**Data brief: mean nearest-neighbour distance and formation energy of crystals that contain germanium**

The table lists the mean nearest-neighbour distance and formation energy of 10 crystals that contain germanium, calculated with PBEsol in VASP 6.6.1.

| crystal | structure | mean nearest-neighbour distance (Å) | formation energy (eV/atom) |
|---|---|---|---|
| V2GeTe4 | I-4m2 | 2.7243 | −0.04 |
| Ni2GeP | P-6m2 | 2.3382 | −0.42 |
| Ta5Nb5Ge6 | Cm | 2.6196 | −0.49 |
| Ge2TeS3 | R-3m | 2.4812 | −0.14 |
| CuAg5Ge2 | Pm | 2.7494 | 0.07 |
| Zn3Si2GeN6 | C2/m | 1.9897 | −0.32 |
| TiSi2GeO8 | P3 | 1.6467 | −2.60 |
| Mn6ZnGeC2 | P4/mmm | 2.0331 | −0.11 |
| Ge2SnO6 | C222 | 1.7587 | −1.52 |
| NiGe | P6/mmm | 2.4274 | −0.28 |

Where the mean nearest-neighbour distance was larger, the formation energy was usually higher too. An exception appeared between Ta5Nb5Ge6 and Mn6ZnGeC2. The mean nearest-neighbour distance was 2.6196 Å for Ta5Nb5Ge6 and 2.0331 Å for Mn6ZnGeC2, but the formation energy was −0.49 eV/atom and −0.11 eV/atom, so the formation energy of Ta5Nb5Ge6 was lower. CuAg5Ge2 had the largest mean nearest-neighbour distance, at 2.7494 Å, and TiSi2GeO8 the smallest, at 1.6467 Å.